**Calculated ionisation energy, surface energy, electron affinity and band gap for films with (101) faces**

This page collects calculated values of ionisation energy, surface energy, electron affinity and band gap for 6 films with (101) faces. All calculations were carried out in GPAW 26.7.0 with LDA.

```
crystal       crystal structure    film  ionisation energy (eV)  surface energy (J/m²)  electron affinity (eV)  band gap (eV)
TlSe(101)                I4/mcm  10.3 Å                     5.2                    0.4                     4.7            0.5
InTlTe2(101)             I4/mcm   8.1 Å                     4.9                    0.5                     4.2            0.7
TiBrCl(101)              P4/nmm  10.8 Å                     4.3                    0.2                     4.0            0.3
InTlSe2(101)             I4/mcm   7.6 Å                     5.1                    0.6                     3.9            1.1
SiO2(101)              P4_12_12   8.0 Å                     8.9                    1.0                     3.5            5.4
YClO(101)                P4/nmm   6.6 Å                     6.7                    1.2                     2.4            4.3
```

There is a general tendency for the band gap to increase along with the surface energy, with some departures from it. A case that does not fit is the comparison of YClO(101) (surface energy 1.2 J/m², band gap 4.3 eV) with SiO2(101) (surface energy 1.0 J/m², band gap 5.4 eV), where the higher surface energy is accompanied by a smaller band gap. The surface energy is highest for YClO(101) and lowest for TiBrCl(101), with values of 1.2 J/m² and 0.2 J/m² respectively.